Net spin moment per atom and density of states near the Fermi level across crystals that contain cobalt

We ran PBE calculations in GPAW 26.7.0 on 9 crystals that contain cobalt, and what you see in the table are the resulting net spin moment per atom and density of states near the Fermi level. Before these calculations, the crystal structures had already been relaxed with PBEsol. The mean atomic mass isn't something we calculated. It follows directly from the formula.

```json
[
  {"crystal": "CrCoBr4", "structure": "Cmmm", "net moment per atom (μB)": 0.17, "mean atomic mass (u)": 71.8, "DOS within 0.2 eV of the Fermi level (states/eV per atom)": 0.72},
  {"crystal": "CoNi2Cu", "structure": "P2/m", "net moment per atom (μB)": 0.69, "mean atomic mass (u)": 60.0, "DOS within 0.2 eV of the Fermi level (states/eV per atom)": 1.27},
  {"crystal": "InCo2Ni", "structure": "Cmmm", "net moment per atom (μB)": 0.71, "mean atomic mass (u)": 72.8, "DOS within 0.2 eV of the Fermi level (states/eV per atom)": 1.51},
  {"crystal": "CoNi6Pt", "structure": "P4/mmm", "net moment per atom (μB)": 0.73, "mean atomic mass (u)": 75.8, "DOS within 0.2 eV of the Fermi level (states/eV per atom)": 1.40},
  {"crystal": "MnBe2Co", "structure": "Heusler", "net moment per atom (μB)": 0.75, "mean atomic mass (u)": 33.0, "DOS within 0.2 eV of the Fermi level (states/eV per atom)": 0.40},
  {"crystal": "CoNiPd2", "structure": "Pmm2", "net moment per atom (μB)": 0.80, "mean atomic mass (u)": 82.6, "DOS within 0.2 eV of the Fermi level (states/eV per atom)": 1.03},
  {"crystal": "MnCoP", "structure": "P-62m", "net moment per atom (μB)": 0.96, "mean atomic mass (u)": 48.3, "DOS within 0.2 eV of the Fermi level (states/eV per atom)": 0.59},
  {"crystal": "YCo5", "structure": "P6/mmm", "net moment per atom (μB)": 1.16, "mean atomic mass (u)": 63.9, "DOS within 0.2 eV of the Fermi level (states/eV per atom)": 1.52},
  {"crystal": "Co6NiRu", "structure": "Pm", "net moment per atom (μB)": 1.26, "mean atomic mass (u)": 64.2, "DOS within 0.2 eV of the Fermi level (states/eV per atom)": 1.32}
]
```

Knowing the net spin moment per atom of a crystal in this table doesn't really tell you much about its mean atomic mass. The net spin moment per atom spans from 0.17 μB for CrCoBr4 up to 1.26 μB for Co6NiRu.